Below are 13 crystals that contain gallium. Their Fermi velocity, maximum zone-centre phonon frequency without LO shift, density and density of states near the Fermi level come from r2SCAN calculations carried out in the unnamed plane-wave code.

```
crystal	structure	mean Fermi velocity (×10⁵ m/s)	max. phonon at Γ, no LO shift (cm⁻¹)	density (g/cm³)	DOS within 0.2 eV of the Fermi level (states/eV per atom)
GaInTe2	P4/mmm	8.370	118	6.53	0.43
GaNi3	Cu3Au type	3.079	289	9.21	0.57
GaAuPdSb	P3m1	8.802	181	10.36	0.33
GaInSb2	C2/m	10.601	138	7.01	0.36
MgGa3	Cu3Au type	13.538	231	5.46	0.32
GaSn	I-4m2	11.757	143	6.78	0.47
BaGa2	P6/mmm	3.373	192	5.31	0.56
GaAgPtRu	F-43m	3.775	210	13.20	0.86
Ga2PN	P4/mmm	5.365	393	5.75	0.40
LiGa2	fluorite	12.668	426	4.75	0.34
GaFe2Co	F-43m	3.633	280	8.50	0.74
MnGaNiRh	Pmmm	4.902	276	9.12	0.33
GaNiCu	P3m1	5.034	258	8.68	0.53
```

Of all entries, MgGa3 has the highest Fermi velocity (13.538 ×10⁵ m/s) and GaNi3 has the lowest (3.079 ×10⁵ m/s). Comparing any two crystals, the one with the higher Fermi velocity usually has the lower density of states near the Fermi level. For GaSn and MnGaNiRh, the Fermi velocity is 11.757 ×10⁵ m/s and 4.902 ×10⁵ m/s, and the density of states near the Fermi level is 0.47 states/eV per atom and 0.33 states/eV per atom. Here the crystal with the higher Fermi velocity has the higher density of states near the Fermi level, against the tendency. A mean Fermi velocity of 4.338 ×10⁵ m/s holds for the 3 crystals that contain nickel, against 8.188 ×10⁵ m/s for the rest.